## Calculated values of formation energy and density of states near the Fermi level for crystals of space group Cmmm

For 13 crystals of space group Cmmm, the formation energy and density of states near the Fermi level were calculated with PBEsol using Quantum ESPRESSO. The results are tabulated below. The mean atomic mass in the table was not a calculated result but followed from the formula.

```
crystal   mean atomic mass (u)  formation energy (eV/atom)  DOS within 0.2 eV of the Fermi level (states/eV per atom)
ScTi3O4                   31.6                       −2.62                                                        0.5
Zr3HfN4                   63.5                       −1.97                                                        0.3
TaSO                      76.3                       −1.75                                                        0.5
IrWO4                     73.3                       −1.43                                                        0.3
YZr2InN4                  55.3                       −1.32                                                        0.2
Al3Ni5                    46.8                       −0.56                                                        0.5
Ta3AlC4                   77.2                       −0.43                                                        0.3
Zn4Ni3Ag                  68.2                       −0.19                                                        0.4
MnNi5                     58.1                       −0.05                                                        1.1
PdPt3                    172.9                       −0.02                                                        1.8
Hf2W                     180.3                        0.17                                                        1.3
RhRu                     102.0                        0.42                                                        1.7
IrRu                     146.6                        0.47                                                        1.6
```

Of all entries, PdPt3 gave the highest density of states near the Fermi level (1.8 states/eV per atom) and YZr2InN4 the lowest (0.2 states/eV per atom). Where the formation energy was higher, the density of states near the Fermi level was usually higher too. YZr2InN4 (formation energy −1.32 eV/atom, density of states near the Fermi level 0.2 states/eV per atom) and ScTi3O4 (formation energy −2.62 eV/atom, density of states near the Fermi level 0.5 states/eV per atom) did not fit: the crystal with the higher formation energy had the lower density of states near the Fermi level.